Band gap and effective electron mass of single layers: calculated values

Below are the band gap and effective electron mass of 12 single layers, all calculated with GLLB-SC using GPAW. For the structures, I used the result of a relaxation with r2SCAN done before these runs.

| crystal | band gap (eV) | electron mass (mₑ) |
|---|---|---|
| CdCl2 | 6.661 | 0.552 |
| Al4TeSe2S | 2.770 | 0.498 |
| Pb2SeS | 2.701 | 0.183 |
| Al8Te4SeS3 | 2.274 | 0.541 |
| W3MoSe2S6 | 2.236 | 0.352 |
| Al2TeS | 2.176 | 0.536 |
| Mo2SeS3 | 2.174 | 0.437 |
| WMo3Se2S6 | 2.170 | 0.412 |
| Mo2TeSe3 | 1.833 | 0.538 |
| ZrHf3Se6S2 | 1.488 | 0.386 |
| GaSnSbS4 | 0.897 | 0.637 |
| GeSnBi4Te8 | 0.456 | 0.108 |

There is no clear trend linking the band gap to the effective electron mass in these results. The largest band gap in the table belongs to CdCl2 (6.661 eV), the smallest to GeSnBi4Te8 (0.456 eV).